## Table of effective electron mass and shear modulus for crystals of space group P-3m1

The table lists the effective electron mass and shear modulus of 6 crystals of space group P-3m1, calculated with rev-vdW-DF2 in CP2K 2026.2.

```json
[
  {"crystal": "Sc4GeTe7", "electron mass (mₑ)": 0.6, "shear modulus (GPa)": 20},
  {"crystal": "Ba2Bi2Se5", "electron mass (mₑ)": 0.2, "shear modulus (GPa)": 21},
  {"crystal": "BaMg2Sb2", "electron mass (mₑ)": 0.3, "shear modulus (GPa)": 24},
  {"crystal": "Sr2Bi2Se5", "electron mass (mₑ)": 0.2, "shear modulus (GPa)": 24},
  {"crystal": "HfSnS4", "electron mass (mₑ)": 0.5, "shear modulus (GPa)": 26},
  {"crystal": "PtSnS4", "electron mass (mₑ)": 0.4, "shear modulus (GPa)": 27}
]
```

The shear modulus and the effective electron mass show no clear relation in this table.